Crystals that contain cobalt: formation energy, mean nearest-neighbour distance and net spin moment per atom

Below you will find 9 crystals that contain cobalt. Their formation energy, mean nearest-neighbour distance and net spin moment per atom were computed with LDA in CP2K. The mean atomic mass in the table is not a calculated result. It follows directly from the formula.

\begin{tabular}{lrrrr}
\hline
crystal & formation energy (eV/atom) & mean atomic mass (u) & mean nearest-neighbour distance (Å) & net moment per atom (μB) \\
\hline
FeCoSb2PS (Pm) & -0.352 & 70 & 2.31 & 0.1 \\
CdCoTe2 (R3m) & 0.074 & 107 & 2.55 & 0.5 \\
Co3Sn2S2 (R-3m) & -0.439 & 68 & 2.27 & 0.1 \\
TiCo2Sn (Heusler) & -0.343 & 71 & 2.57 & 0.5 \\
MnCoSe (half-Heusler) & -0.054 & 64 & 2.38 & 1.3 \\
MnCoTe (half-Heusler) & 0.026 & 80 & 2.49 & 1.3 \\
Co2Ni2SiGe (P3m1) & -0.333 & 56 & 2.29 & 0.0 \\
KMg9Co2 (P6/mmm) & 0.198 & 31 & 2.74 & 0.0 \\
Co3Ge2S2 (R-3m) & -0.394 & 55 & 2.22 & 0.1 \\
\hline
\end{tabular}

KMg9Co2 comes out on top in formation energy, at 0.198 eV/atom, while Co3Sn2S2 sits at the bottom with -0.439 eV/atom. Crystals with a higher formation energy tend to have a larger mean nearest-neighbour distance as well, though not in every case. An example that breaks the pattern: MnCoSe (formation energy -0.054 eV/atom, mean nearest-neighbour distance 2.38 Å) and TiCo2Sn (formation energy -0.343 eV/atom, mean nearest-neighbour distance 2.57 Å). Although the formation energy of MnCoSe is higher, its mean nearest-neighbour distance is smaller. The mean formation energy is -0.395 eV/atom for the 3 crystals that contain sulfur and -0.072 eV/atom for all others.